Listed below are 16 crystals of three elements with their density, Debye temperature and volume per atom, as obtained from PBEsol calculations in the unnamed plane-wave code.

```
crystal                    density (g/cm³)  elastic Debye temperature (K)  volume per atom (Å³)
InNi2Cu (I4/mmm)                     9.627                          359.6                  12.8
CoNiPt4 (P4/mmm)                    18.237                          341.1                  13.6
YIn4N5 (I4/mmm)                      7.923                          510.1                  13.0
ZrTiC2 (P4/mmm)                      5.931                          792.9                  11.4
YHfC2 (R-3m)                         8.739                          501.1                  13.8
ZnGeSb2 (I-42d)                      5.641                          241.5                  28.1
ScPO4 (I-4)                          1.788                          354.7                  21.7
CaMgSe2 (C2/m)                       3.359                          214.4                  27.5
MoSnO5 (Pmc2_1)                      4.319                          215.1                  16.2
Al4NiRu3 (Im-3m)                     7.595                          544.9                  12.8
Ti3AlRu2 (P4/mmm)                    7.047                          458.3                  14.6
Ta2BP (R-3m)                        12.095                          455.1                  13.9
WSn3O8 (Immm)                        7.538                          472.5                  12.3
ZrCdO3 (cubic perovskite)            6.109                          444.4                  13.7
Nb2VC3 (P-3m1)                       7.346                          808.8                  10.3
ZrHfAl4 (F-43m)                      6.100                          513.2                  17.1
```

The volume per atom and the Debye temperature largely run in opposite directions: the higher the Debye temperature, the smaller the volume per atom in most cases. Against this tendency, the volume per atom of ZrHfAl4 (17.1 Å³) is larger than that of InNi2Cu (12.8 Å³), even though the Debye temperature of ZrHfAl4 (513.2 K) is higher than that of InNi2Cu (359.6 K).

The Debye temperature of InNi2Cu is 359.6 K and that of ScPO4 is 354.7 K, so the two are close in this respect. Their volume per atom, however, is 12.8 Å³ and 21.7 Å³ respectively. Among the listed crystals, the Debye temperature of Nb2VC3 is highest and that of CaMgSe2 is lowest, with 808.8 K and 214.4 K respectively. The average Debye temperature differs between the 3 crystals that contain carbon (700.9 K) and the rest of the table (394.2 K).